For 9 crystals of three elements I have put together the formation energy, maximum atomic spin moment and volume per atom below. None of these numbers are measured. They come from PBE calculations run in VASP 6.6.1. I should add that the mean atomic mass was not calculated in the runs. You get it from the formula alone.

| crystal | structure | formation energy (eV/atom) | max. spin moment of an atom (μB) | mean atomic mass (u) | volume per atom (Å³) |
|---|---|---|---|---|---|
| InFeO3 | R32 | -1.34 | 3.8 | 44 | 11.8 |
| Co10Ge6B | P-31m | -0.13 | 0.6 | 61 | 11.7 |
| ScMn2Al9 | P6/mmm | -0.20 | 1.6 | 33 | 15.8 |
| TiMnN | I-4m2 | -0.82 | 2.8 | 39 | 11.6 |
| Sc2Co2Ni | Cmce | -0.32 | 0.6 | 53 | 15.1 |
| LuAl4Ni | Cmcm | -0.52 | 0.0 | 57 | 16.9 |
| Hf5FeSb2 | I4/mcm | -0.42 | 0.0 | 149 | 20.7 |
| Ba3Ni4Si16 | I4/mmm | -0.26 | 0.0 | 48 | 17.6 |
| MnCu7As4 | Amm2 | -0.01 | 3.1 | 67 | 14.6 |

There is a tendency for a larger maximum atomic spin moment to go with a smaller volume per atom. It is a tendency, not a strict rule. The tendency does not hold for InFeO3 and TiMnN. Although InFeO3 has a larger maximum atomic spin moment (3.8 μB against 2.8 μB), its volume per atom (11.8 Å³) is larger than that of TiMnN (11.6 Å³).

PBE usually gives volumes slightly larger than measured ones, and so densities slightly too low.